For 13 crystals that contain silicon, the volume per atom and formation energy were calculated with r2SCAN using the unnamed plane-wave code, and the results are collected in the table.

<table>
<tr><th>crystal</th><th>structure</th><th>volume per atom (Å³)</th><th>formation energy (eV/atom)</th></tr>
<tr><td>Si4GeSn</td><td>P-1</td><td>22.651</td><td>0.0594</td></tr>
<tr><td>TiSi</td><td>NiAs type</td><td>14.840</td><td>-0.4967</td></tr>
<tr><td>SiPbAs2</td><td>I-42d</td><td>25.192</td><td>-0.0247</td></tr>
<tr><td>HfSiO4</td><td>P2_1</td><td>20.106</td><td>-3.1903</td></tr>
<tr><td>Rh2SiGe</td><td>P2_1/c</td><td>14.443</td><td>-0.7071</td></tr>
<tr><td>NiIrSi</td><td>half-Heusler</td><td>13.896</td><td>0.0080</td></tr>
<tr><td>LiSi2</td><td>I4/mcm</td><td>14.010</td><td>0.4185</td></tr>
<tr><td>Y2HfSiO7</td><td>Cm</td><td>14.517</td><td>-3.6061</td></tr>
<tr><td>Si2Sn</td><td>I4_1/amd</td><td>24.627</td><td>0.1507</td></tr>
<tr><td>Th2SiGeTe2</td><td>P4/nmm</td><td>27.199</td><td>-1.0777</td></tr>
<tr><td>Co2Mo3Si3</td><td>Cmcm</td><td>12.870</td><td>-0.3356</td></tr>
<tr><td>AgSi2</td><td>I4/mcm</td><td>17.059</td><td>0.6823</td></tr>
<tr><td>SiC</td><td>P3m1</td><td>10.332</td><td>-0.3556</td></tr>
</table>

The volume per atom ranged from 10.332 Å³ for SiC to 27.199 Å³ for Th2SiGeTe2, so these two crystals had the smallest and the largest volume per atom in the set. No clear connection between the volume per atom and the formation energy was found in this set. With a volume per atom of 14.443 Å³ for Rh2SiGe and 14.517 Å³ for Y2HfSiO7, the two crystals were close in volume per atom, yet their formation energy came out clearly apart, at -0.7071 eV/atom and -3.6061 eV/atom.